Fermi velocities of crystals that contain carbon

The Fermi velocities below were calculated for 9 crystals that contain carbon with PW91, using Quantum ESPRESSO 7.5. The geometries used here were relaxed with PBE beforehand. The mean atomic mass follows from the formula alone and was not calculated.

```
crystal         mean Fermi velocity (×10⁵ m/s)  mean atomic mass (u)
Ti2CN (R-3m)                               5.9                    30
Si2GeC (P-4m2)                             4.8                    35
TiMoCN (R3m)                               5.1                    42
Zr2CN (R-3m)                               8.0                    52
NbC (P6_3/mmc)                             5.8                    52
TaCrC2 (P-6m2)                             3.5                    64
HfMoCN (R3m)                               5.1                    75
Hf2CN (R-3m)                               8.9                    96
GePb2C (P-4m2)                             4.1                   125
```

There is no clear link between Fermi velocity and mean atomic mass here.